# Computed effective electron mass, effective hole mass and minimum direct gap for a set of crystals that contain sodium

For 9 crystals that contain sodium, the effective electron mass, effective hole mass and minimum direct gap were calculated with LDA. The program used was CP2K 2026.2. The table below shows the results. The column with the mean atomic mass was not calculated. It is obtained from the formula of each crystal.

| crystal | electron mass (mₑ) | hole mass (mₑ) | minimum direct gap (eV) | mean atomic mass (u) |
|---|---|---|---|---|
| NaCl (rock salt) | 0.4 | 1.159 | 4.99 | 29 |
| Na5BrCl4 (R-3m) | 0.4 | 1.091 | 4.11 | 34 |
| Na3BS3 (C2/c) | 1.4 | 1.626 | 2.47 | 25 |
| Na2MgSe2 (Ibam) | 0.2 | 0.497 | 1.92 | 46 |
| Na2ZnSe2 (Ibam) | 0.2 | 0.452 | 1.84 | 54 |
| Na2CdSe2 (Ibam) | 0.2 | 0.378 | 1.20 | 63 |
| Na2Zn3Te4 (P-43m) | 0.1 | 0.233 | 1.01 | 84 |
| NaBrF (I4/mmm) | 0.6 | 1.038 | 0.78 | 41 |
| NaBiO3 (R3c) | 0.5 | 5.121 | 0.58 | 56 |

When the crystals are compared by minimum direct gap, those with a larger minimum direct gap mostly have a lower mean atomic mass. The tendency does not hold for Na2ZnSe2 and NaBrF. For Na2ZnSe2, the minimum direct gap is 1.84 eV and the mean atomic mass is 54 u. For NaBrF, they are 0.78 eV and 41 u. So Na2ZnSe2 has the larger minimum direct gap but the higher mean atomic mass. The minimum direct gap is largest for NaCl, at 4.99 eV, and smallest for NaBiO3, at 0.58 eV.